# Band gap, longitudinal speed of sound and transverse speed of sound: calculated values for crystals that contain gallium

For 12 crystals that contain gallium, the band gap, longitudinal speed of sound and transverse speed of sound were calculated with r2SCAN in VASP 6.6.1. The results are listed in the table below.

| crystal | band gap (eV) | longitudinal speed of sound (km/s) | transverse speed of sound (km/s) |
|---|---|---|---|
| GaN (wurtzite) | 2.3 | 7.586 | 4.34 |
| AlGa2N3 (P-3m1) | 2.3 | 8.783 | 5.30 |
| Sc2AlGaN4 (P2/m) | 1.5 | 9.176 | 5.30 |
| Ga6AsN5 (P31m) | 1.4 | 6.862 | 3.92 |
| AlGaAg2Te4 (I-4) | 1.1 | 3.564 | 1.79 |
| Al2GaInSb4 (P-4m2) | 0.8 | 4.318 | 2.44 |
| YGa2InN4 (P2/m) | 0.7 | 6.345 | 3.26 |
| GaInAg2Te4 (I-4) | 0.6 | 3.352 | 1.67 |
| GaCdAsSe (R3m) | 0.6 | 4.248 | 2.29 |
| AlGaIn2Sb4 (Pmm2) | 0.4 | 4.045 | 2.26 |
| GaIn3Sb4 (Amm2) | 0.0 | 3.722 | 2.07 |
| GaAs (NiAs type) | 0.0 | 4.086 | 1.74 |

Sorted by transverse speed of sound, the crystals fall roughly into the same order by band gap. A higher transverse speed of sound usually comes with a larger band gap. The tendency does not hold for GaCdAsSe and AlGaAg2Te4. The transverse speed of sound of GaCdAsSe, 2.29 km/s, is higher than that of AlGaAg2Te4, 1.79 km/s, but its band gap, 0.6 eV, is smaller than the 1.1 eV of AlGaAg2Te4. The tendency is also broken by GaIn3Sb4 and GaInAg2Te4. Although the transverse speed of sound of GaIn3Sb4 is higher, at 2.07 km/s against 1.67 km/s, its band gap of 0.0 eV is smaller than the 0.6 eV of GaInAg2Te4. The mean band gap is 1.6 eV for the 5 crystals that contain nitrogen and 0.5 eV for all others.